This table gives calculated values of maximum atomic spin moment and mean nearest-neighbour distance for 13 sheets that contain bromine. The calculations were done with PBEsol in Quantum ESPRESSO 7.5.

| crystal | max. spin moment of an atom (μB) | mean nearest-neighbour distance (Å) |
|---|---|---|
| TiNiBr2O2 | 1.4 | 2.1270 |
| TiCrBr5Cl | 2.8 | 2.4505 |
| Cr2Br3Cl3 | 2.7 | 2.3832 |
| CrBr3 | 2.8 | 2.4794 |
| TaNbV2As4Br4 | 0.6 | 2.5183 |
| TiMnBr2O2 | 3.9 | 2.1590 |
| Cr2BrCl5 | 2.6 | 2.3427 |
| TiCrBr6 | 2.9 | 2.5076 |
| NbVAs2Br2 | 0.6 | 2.5134 |
| TiCoBr2O2 | 2.3 | 2.1236 |
| TiCrBr2Cl4 | 2.8 | 2.3916 |
| CrBr2Cl | 2.7 | 2.4035 |
| TiCrBr3Cl3 | 2.9 | 2.3843 |

If we pick out the 8 crystals that contain chromium, their average maximum atomic spin moment is 2.8 μB. For the others, it is 1.8 μB. In this table, the maximum atomic spin moment and the mean nearest-neighbour distance show no clear relation to each other.